### Worked example on crystals that contain chlorine: transverse speed of sound and elastic constant C12

In the table, 12 crystals that contain chlorine appear with their transverse speed of sound and elastic constant C12. Each value was calculated with MACE-MPA-0 in MACE.

```
crystal	structure	transverse speed of sound (km/s)	C12 (GPa)
K3I2Cl	P-3m1	1.57	8.3
CsTaCl3	P6_3/mmc	1.36	9.8
Li6MgCl8	Fm-3m	2.97	22.5
Li6CdCl8	Fm-3m	2.65	23.1
La3PrCl4O4	I4mm	2.36	43.0
La3BiCl4O4	I4mm	2.03	44.7
Li6NiCl8	Fm-3m	2.76	22.6
Cs2HfCl6	Fm-3m	1.03	4.3
CsPbCl3	cubic perovskite	1.59	9.3
KSr2AsCl2	P-6m2	1.90	22.5
Li6BrClO2	P4/mmm	3.97	37.4
MgZr2P3Cl	P4/mmm	3.79	78.4
```

The highest transverse speed of sound in the table belonged to Li6BrClO2, at 3.97 km/s, while Cs2HfCl6 had the lowest transverse speed of sound, at 1.03 km/s. On the whole, the elastic constant C12 was higher where the transverse speed of sound was higher. One exception was Li6MgCl8. Its transverse speed of sound of 2.97 km/s was higher than the 2.03 km/s of La3BiCl4O4, but its elastic constant C12 of 22.5 GPa was lower than the 44.7 GPa of La3BiCl4O4.